## Values of band gaps in crystals that contain titanium

The table covers 10 crystals that contain titanium. Their band gaps were obtained from calculations with GLLB-SC in GPAW 26.7.0. Structure relaxation was done separately, with r2SCAN, before these calculations. The mean atomic mass follows directly from the composition and is not a calculated quantity.

\begin{tabular}{lrr}
\hline
crystal & band gap (eV) & mean atomic mass (u) \\
\hline
HfTiO4 (P4/nbm) & 5.21 & 48 \\
HfTiO4 (I-4m2) & 4.41 & 48 \\
HfTiPb2O6 (I4mm) & 3.98 & 74 \\
HfTi3O8 (Cmmm) & 3.96 & 38 \\
Ba2SrTi3O9 (Cmmm) & 3.78 & 43 \\
PbTiO3 (I4/m) & 3.70 & 61 \\
ZrTiGe2O8 (Immm) & 3.49 & 34 \\
TiRuTe (half-Heusler) & 1.42 & 92 \\
TiCoSb (half-Heusler) & 1.40 & 76 \\
TiRuO3 (R3c) & 1.24 & 39 \\
\hline
\end{tabular}

Sorting by band gap leaves the mean atomic mass without a recognizable pattern. For HfTiPb2O6 and HfTi3O8 the band gap nearly matches (3.98 eV, 3.96 eV), while the mean atomic mass clearly does not (74 u, 38 u). The 4 crystals that contain hafnium have a mean band gap of 4.39 eV. For the others, the mean is 2.50 eV.